**Crystals that contain nitrogen and their calculated Fermi velocities**

This brief covers 13 crystals that contain nitrogen. Their Fermi velocities, as listed in the table, were calculated with PBE in Quantum ESPRESSO. The mean atomic mass requires no calculation beyond the formula and is given for reference.

```
crystal    structure  mean Fermi velocity (×10⁵ m/s)  mean atomic mass (u)
Ca2N            R-3m                            4.62                 31.39
HgMoSbN         P3m1                            4.52                108.08
Ti2CN          P-6m2                            4.39                 30.44
RuWN2         P4/mmm                            3.81                 78.23
FeN      zinc blende                            3.66                 34.93
TaMoCN          P3m1                            3.51                 75.73
TiTaN2         P-3m1                            3.47                 64.21
TaCrCN          Pmm2                            3.11                 64.74
HfVN2          P-6m2                            2.92                 64.36
ZrWN2          P-6m2                            2.81                 75.77
HfCuN2          P3m1                            2.43                 67.51
TiZnSbN         P3m1                            2.39                 62.25
TiMoN2          P3m1                            2.39                 42.96
```

For these crystals, Fermi velocity and mean atomic mass vary largely independently of one another.